**On the volume per atom and density of crystals that contain lutetium**

We calculated the volume per atom and density of 12 crystals that contain lutetium with PET-OMat-S, running UPET, and the values are set out in the table below. The column with the mean atomic mass did not come from the calculations but from the formulas.

```json
[
  {"crystal": "LuCuBrN", "structure": "P3m1", "volume per atom (Å³)": 18.616, "density (g/cm³)": 7.413, "mean atomic mass (u)": 83.11},
  {"crystal": "Lu2Ga8Fe", "structure": "P4/mmm", "volume per atom (Å³)": 17.726, "density (g/cm³)": 8.206, "mean atomic mass (u)": 87.60},
  {"crystal": "LuNi2B2C", "structure": "I4/mmm", "volume per atom (Å³)": 10.528, "density (g/cm³)": 8.569, "mean atomic mass (u)": 54.33},
  {"crystal": "LuYSi2O7", "structure": "C2/m", "volume per atom (Å³)": 12.995, "density (g/cm³)": 5.019, "mean atomic mass (u)": 39.28},
  {"crystal": "LuRh3B", "structure": "Pm-3m", "volume per atom (Å³)": 14.423, "density (g/cm³)": 11.386, "mean atomic mass (u)": 98.90},
  {"crystal": "LuScMn4O8", "structure": "C2/m", "volume per atom (Å³)": 12.595, "density (g/cm³)": 5.346, "mean atomic mass (u)": 40.55},
  {"crystal": "LuRuS2", "structure": "R-3m", "volume per atom (Å³)": 16.722, "density (g/cm³)": 8.445, "mean atomic mass (u)": 85.04},
  {"crystal": "Lu6ZnInC2", "structure": "P4/mmm", "volume per atom (Å³)": 21.611, "density (g/cm³)": 9.636, "mean atomic mass (u)": 125.40},
  {"crystal": "LuIr", "structure": "CsCl type", "volume per atom (Å³)": 18.859, "density (g/cm³)": 16.165, "mean atomic mass (u)": 183.59},
  {"crystal": "Lu8Te", "structure": "P-62m", "volume per atom (Å³)": 28.840, "density (g/cm³)": 9.771, "mean atomic mass (u)": 169.71},
  {"crystal": "LuZrHf2", "structure": "Pmm2", "volume per atom (Å³)": 23.862, "density (g/cm³)": 10.842, "mean atomic mass (u)": 155.79},
  {"crystal": "Lu2BiN", "structure": "P4/nmm", "volume per atom (Å³)": 22.092, "density (g/cm³)": 10.766, "mean atomic mass (u)": 143.23}
]
```

The mean atomic mass and the volume per atom went largely together: a higher mean atomic mass usually came with a larger volume per atom. An exception was found in LuRh3B and LuCuBrN. Although the mean atomic mass was higher for LuRh3B (98.90 u) than for LuCuBrN (83.11 u), the volume per atom of LuRh3B was smaller: 14.423 Å³ against 18.616 Å³. The tendency was likewise broken by LuNi2B2C when set beside LuYSi2O7. Its mean atomic mass was higher, 54.33 u as opposed to 39.28 u for LuYSi2O7, while its volume per atom was smaller, 10.528 Å³ as opposed to 12.995 Å³. Among the crystals of the table, Lu8Te had the largest volume per atom, at 28.840 Å³, and LuNi2B2C the smallest, at 10.528 Å³.